**Crystals of space group Pmmm that contain oxygen: Fermi velocities**

Calculations with PBE in Quantum ESPRESSO 7.5 gave the Fermi velocities of 6 crystals of space group Pmmm that contain oxygen shown in the table. Unlike the other columns, mean atomic mass does not come from the calculations but from the formula.

```
crystal	mean atomic mass (u)	mean Fermi velocity (×10⁵ m/s)
SrCoSO	49	3.289
SrNiSO	49	2.801
SrFeSO	48	3.211
CaCuSO	38	5.988
CuPbSO	80	4.884
SrCuSO	50	5.218
```

There is no evident relation between mean atomic mass and Fermi velocity among these crystals. Fermi velocity ranges from 2.801 ×10⁵ m/s for SrNiSO to 5.988 ×10⁵ m/s for CaCuSO.